# Formation energy, mean nearest-neighbour distance and density in crystals of space group P2/m that contain ruthenium

With PBEsol in VASP, we calculate the formation energy, mean nearest-neighbour distance and density of 13 crystals of space group P2/m that contain ruthenium and list them below. The mean atomic mass does not come from the calculations. It follows from the formula.

| crystal | mean atomic mass (u) | formation energy (eV/atom) | mean nearest-neighbour distance (Å) | density (g/cm³) |
|---|---|---|---|---|
| CoRu | 80 | 0.1632 | 2.52 | 11.3 |
| Co2Ag3Ru | 90 | 0.4605 | 2.59 | 10.6 |
| Ru5Si3Ge2 | 73 | −0.5366 | 2.52 | 9.5 |
| Ti3Nb2Ru5 | 83 | −0.5275 | 2.64 | 9.5 |
| HfIrRu2O8 | 58 | −1.6465 | 1.97 | 8.9 |
| Zr6HfRuN8 | 59 | −1.6612 | 2.22 | 8.5 |
| Ti2RuMo | 73 | −0.2698 | 2.58 | 8.2 |
| IrRuMo2O8 | 51 | −1.5067 | 1.95 | 7.9 |
| Al5Ni2Ru3 | 56 | −0.7072 | 2.51 | 7.3 |
| Al5Ni2CuRu2 | 52 | −0.6223 | 2.51 | 6.8 |
| TiRu3O8 | 40 | −1.6122 | 1.94 | 6.4 |
| TiNbRu2O8 | 39 | −1.9942 | 1.97 | 6.1 |
| Co2NiRuSi8 | 42 | −0.4977 | 2.31 | 5.3 |

The formation energy ranges from −1.9942 eV/atom for TiNbRu2O8 to 0.4605 eV/atom for Co2Ag3Ru. Crystals with a larger mean nearest-neighbour distance mostly have a higher formation energy as well. Ti3Nb2Ru5 and CoRu break the tendency. The mean nearest-neighbour distance is larger for Ti3Nb2Ru5 (2.64 Å, against 2.52 Å), while the formation energy is lower for Ti3Nb2Ru5 (−0.5275 eV/atom, against 0.1632 eV/atom). The 4 crystals that contain oxygen have a mean formation energy of −1.6899 eV/atom, while the others average −0.4665 eV/atom.